### A table of point defects in crystals that contain oxygen with their density of states near the Fermi level and maximum atomic spin moment

The table covers 8 point defects in crystals that contain oxygen. Its columns give the density of states near the Fermi level and maximum atomic spin moment, computed with PBEsol in Quantum ESPRESSO 7.5.

```
crystal    crystal structure                                                              defect  DOS within 0.4 eV of the Fermi level (states/eV per atom)  max. spin moment of an atom (μB)
FeCO3                   R-3c                                                               25% B                                                        0.6                             3.533
Li2MnFeO4               Pmm2                                                            12.5% Mg                                                        0.4                             3.369
CrO2                P4_2/mnm                                           V-doped, cell of 24 atoms                                                        0.4                             1.790
VClO                       –                                                       25% Se, sheet                                                        0.7                             1.394
VSbO4                  I-4m2                  O vacancy (next to 1 Sb and 2 V), cell of 23 atoms                                                        0.4                             1.011
CoCuO4                  Cmmm                                          Zn-doped, cell of 24 atoms                                                        0.7                             0.980
VO2                 P4_2/mnm  W-doped, +1.6% biaxial strain in the (001) plane, cell of 24 atoms                                                        0.5                             0.955
CoPtO2                  R-3m                                 Co-on-Pt antisite, cell of 28 atoms                                                        0.3                             0.867
```

Do not look for a pattern between maximum atomic spin moment and density of states near the Fermi level here. The table shows none. Of all the crystals here, FeCO3 with 25% B has the largest maximum atomic spin moment: 3.533 μB. At the other end sits the Co-on-Pt antisite in CoPtO2, with 0.867 μB.